I ran rigid-ion Morse calculations in LAMMPS on 13 crystals that contain magnesium, and the table below collects their mean nearest-neighbour distance and density. Mean atomic masses come from the chemical formulas and are not part of the computed results.

```
crystal             structure  mean nearest-neighbour distance (Å)  mean atomic mass (u)  density (g/cm³)
MgO               zinc blende                               1.9896                    20             2.76
Mg5ZnO6                  Amm2                               2.0143                    24             3.49
Mg2TiO4                spinel                               1.8898                    23             3.52
Mg2SiO4                  Pbam                               1.8599                    20             3.56
Mg2ZrTi3O10                Cm                               1.9250                    28             3.77
MgZrTiO5                 Amm2                               1.9665                    30             3.95
MgTiO3                   Pnma                               1.9701                    24             3.96
MgZnO2                   Ama2                               1.9531                    30             4.08
MgGe2O5                   P-1                               1.8000                    31             4.93
MgSnO3       cubic perovskite                               2.1633                    38             4.97
MgFe4NiO8                 R3m                               1.9266                    31             5.09
MgZnO2                   Imma                               2.0966                    30             5.44
MgSn2O5                  Cmcm                               1.9983                    43             5.46
```

For density, the range runs from 2.76 g/cm³ for MgO up to 5.46 g/cm³ for MgSn2O5. On the whole, the mean atomic mass follows the density: a higher density mostly comes with a higher mean atomic mass. MgZnO2 (Imma) and MgGe2O5 do not fit the tendency. With 5.44 g/cm³ against 4.93 g/cm³, MgZnO2 (Imma) has the higher density, while its mean atomic mass of 30 u is lower than the 31 u of MgGe2O5. The volume per atom explains the result. For MgGe2O5 it is 10.51 Å³, for MgZnO2 (Imma) 9.29 Å³, and this larger volume outweighs the heavier atoms of MgGe2O5, making MgGe2O5 the less dense of the two. I find another exception in Mg2SiO4 and Mg5ZnO6: Mg2SiO4 has the higher density of the two (3.56 g/cm³ versus 3.49 g/cm³) and still shows a lower mean atomic mass (20 u versus 24 u). The density hardly differs between MgZnO2 (Imma) (5.44 g/cm³) and MgSn2O5 (5.46 g/cm³), while the mean atomic mass does, at 30 u against 43 u. I cannot tell from these calculations whether all the crystals listed can be made. Some of them exist only on paper.